Calculated ionisation energy, minimum direct gap and electron affinity for films with (110) faces

The table holds calculated ionisation energy, minimum direct gap and electron affinity. It covers 11 films with (110) faces. The calculations used LDA in SIESTA. A relaxation with PBEsol preceded these calculations.

| crystal | crystal structure | film | ionisation energy (eV) | minimum direct gap (eV) | electron affinity (eV) |
|---|---|---|---|---|---|
| SiO2(110) | C222_1 | 4.4 Å | 8.70 | 5.588 | 3.1 |
| BeTe(110) | zinc blende | 6.0 Å | 5.69 | 1.616 | 4.6 |
| Mg2Si3GeN6(110) | – | 10 Å, Ge at the surface | 5.67 | 2.447 | 3.6 |
| NaPN2(110) | I-42d | 7.0 Å | 5.36 | 2.993 | 2.5 |
| InP(110) | zinc blende | 8.4 Å | 5.27 | 1.379 | 4.0 |
| TlCuSe2(110) | I-42d | 4.1 Å | 5.07 | 0.329 | 4.7 |
| AlN(110) | rock salt | 7.2 Å | 4.67 | 0.817 | 3.9 |
| InSb(110) | zinc blende | 9.2 Å | 4.67 | 0.820 | 3.9 |
| Pb2SeS(110) | P4/mmm | 9.0 Å | 4.59 | 0.618 | 4.0 |
| GaSb(110) | zinc blende | 13.0 Å | 4.57 | 0.672 | 4.1 |
| RbAuO(110) | I4/mmm | 7.0 Å | 3.40 | 1.722 | 1.7 |

The minimum direct gap is largest for SiO2(110), 5.588 eV, and smallest for TlCuSe2(110), 0.329 eV. In most cases a larger electron affinity goes with a smaller minimum direct gap. This is a tendency, not a law. Not every pair fits. For BeTe(110) the electron affinity is 4.6 eV and the minimum direct gap is 1.616 eV. For AlN(110) they are 3.9 eV and 0.817 eV. The minimum direct gap of BeTe(110) is larger, although its electron affinity is larger.